In the table I have put together the elastic constant C11 and Debye temperature of 9 crystals that contain oxygen. I calculated every value myself in the unnamed code at the r2SCAN+rVV10 level. Calculations like these do not show whether all of these crystals can actually be made, and some of them exist only on paper.

```
crystal           structure  C11 (GPa)  elastic Debye temperature (K)
Al2O3                   R-3      496.1                          974.0
YAlO3      cubic perovskite      418.7                          821.7
MnNiO3                  R-3      393.9                          700.9
Sr2HfGeO6             Fm-3m      352.5                          581.3
AlInO3     cubic perovskite      334.9                          629.8
Ba2TiPbO6              P4mm      276.0                          455.7
Sr2CuTeO6              I4/m      264.8                          439.0
Pb3BPO3            P6_3/mmc      143.3                          226.7
BaPbO2                 R-3m       50.6                          176.4
```

At the top of the range for elastic constant C11 is Al2O3 with 496.1 GPa, and at the bottom is BaPbO2 with 50.6 GPa. As far as I can see, the elastic constant C11 tends to be higher where the Debye temperature is higher, with some exceptions. I noticed at least one case that does not fit. With 629.8 K, the Debye temperature of AlInO3 is higher than the 581.3 K of Sr2HfGeO6, but the elastic constant C11 of AlInO3 is lower, at 334.9 GPa against 352.5 GPa. The 3 crystals that contain lead have a mean elastic constant C11 of 156.6 GPa, while the others have a mean of 376.8 GPa.